**Gap between filled and empty levels and maximum atomic spin moment of point defects in crystals that contain oxygen**

For 16 point defects in crystals that contain oxygen the calculated gap between filled and empty levels and maximum atomic spin moment are given below. The calculations used DD-RSH-CAM and were run in the unnamed code. Structural relaxation was done beforehand with HSE06.

```
crystal	crystal structure	defect	gap between filled and empty levels (eV)	max. spin moment of an atom (μB)
CdSiSnO5	C2/c	Si vacancy, cell of 47 atoms	2.328	0.517
Ba2In2O5	Ima2	P-doped, cell of 36 atoms	2.400	0.502
PbTiO3	P4mm	Au-doped, cell of 40 atoms	2.402	0.795
NbInO4	P2/c	P-doped, cell of 24 atoms	2.835	0.502
Al2O3	C2/m	As-doped, cell of 60 atoms	3.154	0.357
ZrSiO4	I4_1/amd	As-doped, cell of 48 atoms	3.215	0.341
Nb2O5	C2/c	Sc-doped, cell of 28 atoms	3.418	0.874
LaVO4	P2_1/c	P-doped, cell of 24 atoms	3.446	0.763
In2Si2O7	C2/m	Ga-doped, cell of 44 atoms	3.764	0.536
KZn2BBr2O3	R32	As-doped, cell of 36 atoms	3.856	0.263
In2O3	R-3c	6.25% Cu	3.974	1.375
BeO	P4_2/mnm	Au-doped, cell of 64 atoms	4.620	0.547
MgMoO4	C2/m	V-doped, cell of 24 atoms	4.914	0.636
Mg2V2O7	C2/m	O vacancy (4-fold site), cell of 32 atoms	5.140	0.815
SrAl4O7	C2/c	Cd-doped, cell of 48 atoms	5.694	0.722
KPH2O4	Fdd2	Si-doped, cell of 32 atoms	6.289	0.460
```

There is no clear link between maximum atomic spin moment and gap between filled and empty levels in this set.